Table of point defects in crystals that contain selenium with distance to the site's neighbours and change in volume per atom

We calculate distance to the site's neighbours and change in volume per atom for 7 point defects in crystals that contain selenium with PET-OMat-S+D3(BJ), running UPET 0.3.1, and list the results below.

| crystal | crystal structure | defect | mean distance to neighbours (Å) | change in volume (%) |
|---|---|---|---|---|
| MoSeS | P6_3mc | Sb-doped, cell of 24 atoms | 2.73 | 2.0 |
| Bi2SeO2 | I4/mmm | N-doped, cell of 25 atoms | 2.26 | 0.6 |
| WSeS | P3m1 | Ta-doped, cell of 36 atoms | 2.45 | 0.0 |
| Zr2SeS3 | P3m1 | Cl-doped, cell of 24 atoms | 2.68 | -0.5 |
| Ga4TeSe2S | P3m1 | Zn-doped, cell of 32 atoms | 2.45 | -0.5 |
| GaIn3Se4 | P3m1 | 8.33% Si | 2.44 | -1.3 |
| Cd2TeSe | R3m | Zn-doped, cell of 28 atoms | 2.58 | -1.6 |

In this table the distance to the site's neighbours and the change in volume per atom show no clear relation. For the change in volume per atom, Sb-doped MoSeS leads the table with 2.0 %, and Zn-doped Cd2TeSe comes last with -1.6 %. Among these crystals, 4 contain sulfur. Their change in volume per atom averages 0.2 %, while the rest average -0.8 %.